**Computed band gap, mean nearest-neighbour distance and density of crystals that contain oxygen**

I computed band gap, mean nearest-neighbour distance and density for 13 crystals that contain oxygen with r2SCAN+rVV10, using the unnamed code. The results are in the table. The mean atomic mass is not a calculated result. It follows from the formula.

```
crystal     structure  mean atomic mass (u)  band gap (eV)  mean nearest-neighbour distance (Å)  density (g/cm³)
Mg2ZrTiO6      P4/mmm                  28.4           1.81                                 2.10            3.843
CrMoSO5            Pm                  32.5           1.39                                 1.71            3.234
V2RuWO10       Pmn2_1                  39.1           0.00                                 1.75            4.247
MgGe2SnO5        P3m1                  40.9           0.36                                 2.01            4.596
CsKNb2O6       P4/mmm                  45.4           1.79                                 2.19            5.677
Sr2ZrNbO6      P4/mmm                  45.5           0.00                                 2.20            5.553
SrCuO2           Cmcm                  45.8           0.00                                 2.10            5.717
Sr2LiReO6      P4/mmm                  46.4           0.31                                 2.06            6.417
ReMoO6         P42_12                  47.3           0.00                                 1.83            6.012
TiTaO4         I4_1md                  48.8           0.00                                 1.97            7.204
Mg2CdHg3O6         R3                  71.6           0.00                                 2.05            7.939
ScTaPb2O6        Amm2                  73.6           3.26                                 2.04            8.969
Tl2O             R-3m                 141.6           0.79                                 2.52           10.402
```

Compare Sr2LiReO6 and ScTaPb2O6: mean nearest-neighbour distance 2.06 Å and 2.04 Å, nearly equal. Band gap 0.31 eV and 3.26 eV, clearly apart. There is no obvious link between the mean nearest-neighbour distance and the band gap in these data.

I cannot tell from these calculations whether every crystal here can be made. Some of them exist only on paper.